Calculated values for point defects in crystals that contain oxygen, maximum atomic spin moment and maximum atomic orbital moment

The following table gives calculated maximum atomic spin moment and maximum atomic orbital moment for 17 point defects in crystals that contain oxygen. The calculations used PBEsol+SOC and were carried out in VASP 6.6.1. The structures used here were first relaxed with r2SCAN. The tabulated values were then calculated on those fixed structures.

| crystal | crystal structure | defect | max. spin moment of an atom (μB) | max. orbital moment of an atom (μB) |
|---|---|---|---|---|
| CaAl2O4 | P2_1/m | Sc-doped, cell of 28 atoms | 0.601 | 0.007 |
| CaCdC2O6 | R-3 | Ag-doped, cell of 40 atoms | 0.361 | 0.080 |
| ZrGeO4 | I4_1/a | Ta-doped, cell of 24 atoms | 0.650 | 0.193 |
| CaRu2O6 | P-31m | O vacancy, cell of 26 atoms | 0.533 | 0.013 |
| MgMnTeO6 | P312 | Mn interstitial, cell of 28 atoms | 2.572 | 0.021 |
| TiO2 | rutile | 25% La | 0.585 | 0.001 |
| Al2O3 | R-3c | Te-doped, cell of 40 atoms | 0.417 | 0.005 |
| BaCu2O2 | I4_1/amd | Ni-doped, cell of 30 atoms | 0.758 | 0.194 |
| BaFeO3 | P6_3/mmc | Co-doped, cell of 30 atoms | 3.569 | 0.062 |
| LiLa2FeO6 | R-3 | Hf-doped, cell of 40 atoms | 2.186 | 0.012 |
| HfO2 | P2_1/c | Mo-doped, cell of 24 atoms | 1.571 | 0.080 |
| SnO2 | P4_2/mnm | Co-doped, cell of 24 atoms | 0.727 | 0.067 |
| HfW2O8 | P-3m1 | Ta-doped, cell of 33 atoms | 0.473 | 0.184 |
| VO2 | P4_2/mnm | Lu-doped, cell of 24 atoms | 1.020 | 0.023 |
| Ta2O5 | Cmmm | 8.33% Pd | 0.249 | 0.009 |
| ScVO4 | I4_1/a | Cd-doped, cell of 24 atoms | 0.555 | 0.001 |
| CaO | rock salt | 3.7% Ge | 0.662 | 0.165 |

There is no clear connection here between maximum atomic orbital moment and maximum atomic spin moment.